# Density and volume per atom of crystals that contain aluminium

Using PBE in VASP 6.6.1, we obtained the density and volume per atom of 13 crystals that contain aluminium. The table shows them. The mean atomic mass is not a calculated result. It follows from the formula.

| crystal | structure | density (g/cm³) | volume per atom (Å³) | mean atomic mass (u) |
|---|---|---|---|---|
| BeAl | P6/mmm | 2.0 | 15.2 | 18 |
| Al3Pd2Si | P6/mmm | 3.2 | 28.3 | 54 |
| AlSi2N | P3m1 | 2.6 | 15.4 | 24 |
| Al2P3 | P-3m1 | 3.0 | 16.4 | 29 |
| Al4Pt | Im-3m | 5.1 | 19.6 | 61 |
| Al5GaP6 | P-4m2 | 2.6 | 20.9 | 33 |
| ScAl2N3 | P-3m1 | 4.1 | 9.5 | 23 |
| Al2W3 | R-3m | 12.8 | 15.7 | 121 |
| NbAl3Pb | Cmmm | 4.9 | 26.1 | 76 |
| Al2Cu | P4/m | 2.7 | 24.1 | 39 |
| Al3C | P6_3/mmc | 2.7 | 14.3 | 23 |
| Al4Ni | P6/mmm | 3.1 | 17.6 | 33 |
| Al4Ga3 | F-43m | 2.8 | 27.3 | 45 |

The volume per atom ranges from 9.5 Å³ for ScAl2N3 to 28.3 Å³ for Al3Pd2Si. Crystals with a higher mean atomic mass tend to have a larger volume per atom. An exception is Al2W3. Its mean atomic mass of 121 u is higher than the 39 u of Al2Cu. Its volume per atom of 15.7 Å³ is smaller than the 24.1 Å³ of Al2Cu.